Below are the formation energy and effective electron mass of 16 crystals of space group R-3 that contain oxygen. The calculations used PBE as implemented in Quantum ESPRESSO 7.5. No calculation is needed for the mean atomic mass, since the formula determines it.

| crystal | formation energy (eV/atom) | mean atomic mass (u) | electron mass (mₑ) |
|---|---|---|---|
| GaInO3 | -1.65 | 47 | 0.2 |
| ZnSnO3 | -1.48 | 46 | 0.2 |
| AlInO3 | -2.22 | 38 | 0.3 |
| AlGaO3 | -2.38 | 29 | 0.3 |
| Al2O3 | -2.91 | 20 | 0.4 |
| ScInO3 | -2.49 | 42 | 0.4 |
| La6LuYO12 | -3.46 | 64 | 0.6 |
| Li2TaNbO6 | -2.63 | 38 | 0.6 |
| Li2TaSbO6 | -2.15 | 41 | 0.6 |
| TaPb2BiO6 | -1.74 | 90 | 0.6 |
| Sr2LaFeO6 | -2.39 | 47 | 1.0 |
| Ca2LaFeO6 | -2.39 | 37 | 1.1 |
| Li2MgC2O6 | -1.97 | 14 | 1.5 |
| Ti3SnO8 | -2.48 | 33 | 1.6 |
| Na2Pb6BiSbO12 | -1.15 | 82 | 2.5 |
| NaLiN2O6 | -0.93 | 15 | 3.0 |

The formation energy ranges from -3.46 eV/atom for La6LuYO12 to -0.93 eV/atom for NaLiN2O6. In this table the formation energy and the effective electron mass show no clear relation. Averaged over the 3 crystals that contain lanthanum, the formation energy is -2.75 eV/atom. For the rest it is -2.01 eV/atom.